The maximum shift of a host atom, defect formation energy and outward shift of the neighbours of point defects in crystals that contain aluminium from calculation

This table covers 9 point defects in crystals that contain aluminium. For each of them it gives the maximum shift of a host atom, defect formation energy and outward shift of the neighbours. The values come from SevenNet-0+D3(BJ) calculations run in SevenNet.

```
crystal     crystal structure                                                                   defect  max. shift of a host atom (Å)  defect formation energy (eV)  mean outward shift of neighbours (Å)
Al2SbAs                   R3m                                      As-on-Sb antisite, cell of 28 atoms                           0.17                        -0.749                                 -0.16
AlHSe2                   Pnma                                              H vacancy, cell of 31 atoms                           0.13                         0.424                                 -0.04
AlGaCu2O4                C2/m  Cu vacancy, +2.4% biaxial strain in the (10-10) plane, cell of 31 atoms                           0.08                         1.006                                  0.08
Al2GaP3                  P3m1                                       P-on-Ga antisite, cell of 24 atoms                           0.08                         1.325                                 -0.03
Al3Ga2As5                 R3m                        As-on-Ga antisite (site 2 of 2), cell of 30 atoms                           0.05                         1.410                                  0.05
AlGaInAs3                Imm2                     As vacancy (next to 2 Al and 2 In), cell of 29 atoms                           0.66                         2.186                                 -0.46
Al2GaBN4                 Aem2                         B-on-Al antisite (site 1 of 2), cell of 32 atoms                           0.23                         2.334                                 -0.19
K2AlF5                 P4/mmm                                              K vacancy, cell of 31 atoms                           0.19                         5.203                                  0.07
Zn2AlGa3O8               R-3m                                             Zn vacancy, cell of 27 atoms                           0.09                         6.449                                  0.08
```

In most pairs of crystals, the one with the larger maximum shift of a host atom has the smaller outward shift of the neighbours. An exception appears with the Zn vacancy in Zn2AlGa3O8 and the As-on-Ga antisite in Al3Ga2As5. With 0.09 Å, the Zn vacancy in Zn2AlGa3O8 has the larger maximum shift of a host atom, while the As-on-Ga antisite in Al3Ga2As5 has 0.05 Å. The outward shift of the neighbours of the Zn vacancy in Zn2AlGa3O8, 0.08 Å, is larger than the 0.05 Å of the As-on-Ga antisite in Al3Ga2As5. Each defect is neutral. Its energy counts exchanged atoms against the pure elements.